## Calculated elastic constant C13 and Young's modulus of crystals that contain tantalum

For 16 crystals that contain tantalum, the elastic constant C13 and Young's modulus were calculated with PET-OMAD-S in UPET. The values are given below.

| crystal | C13 (GPa) | Young's modulus (GPa) |
|---|---|---|
| Ta3WN4 (P-3m1) | 172.15 | 537.26 |
| TaVC2 (P4/mmm) | 128.92 | 424.62 |
| HfTaWC3 (I4mm) | 127.24 | 361.66 |
| TaCo2Rh (P4/mmm) | 164.60 | 355.17 |
| Ta3VW2C6 (P-6) | 143.23 | 353.81 |
| Ta2PC (P6_3/mmc) | 193.83 | 339.58 |
| TaMoN (P3m1) | 225.67 | 273.24 |
| TaMoN (R3m) | 233.13 | 271.97 |
| Ti2TaNbRu4 (P4/mmm) | 190.73 | 198.64 |
| TaSiC2 (I-42d) | 167.18 | 188.35 |
| TiTaAl2 (I4/mmm) | 88.57 | 181.67 |
| TiTaNbAl5 (P4/mmm) | 73.54 | 176.22 |
| TaNbC2 (R3m) | 166.71 | 174.91 |
| HfTaC2 (R3m) | 139.74 | 163.45 |
| TaWGe (P3m1) | 133.23 | 159.07 |
| HfTaMo2 (P4/mmm) | 134.58 | 106.64 |

Of all entries, the elastic constant C13 is highest for TaMoN (R3m), at 233.13 GPa, and lowest for TiTaNbAl5, at 73.54 GPa. Sorting by the Young's modulus gives no clear ordering of the elastic constant C13. Similar Young's modulus, different elastic constant C13: TiTaNbAl5 has 176.22 GPa and 73.54 GPa, TaNbC2 has 174.91 GPa and 166.71 GPa.